Using MACE 0.3.16 with MACE-MPA-0, we calculated the longitudinal speed of sound, Debye temperature and maximum zone-centre phonon frequency without LO shift of 9 crystals of space group P2_1/c. The table summarizes the values.

```
crystal    longitudinal speed of sound (km/s)  elastic Debye temperature (K)  max. phonon at Γ, no LO shift (cm⁻¹)
NbAlO4                                    8.5                         675.05                                758.51
YNbO4                                     7.4                         547.32                                769.29
HfVO4                                     7.0                         542.53                                768.09
IrRuO4                                    6.6                         536.22                                563.97
HfNbO4                                    6.4                         451.23                                626.02
Ni2SiGe                                   5.8                         427.00                                364.12
CaLa2HfO6                                 5.6                         408.73                                640.10
HfTaO4                                    5.6                         373.15                                601.07
BaPO3                                     3.8                         252.90                               1023.47
```

In most cases, a higher longitudinal speed of sound goes together with a higher Debye temperature.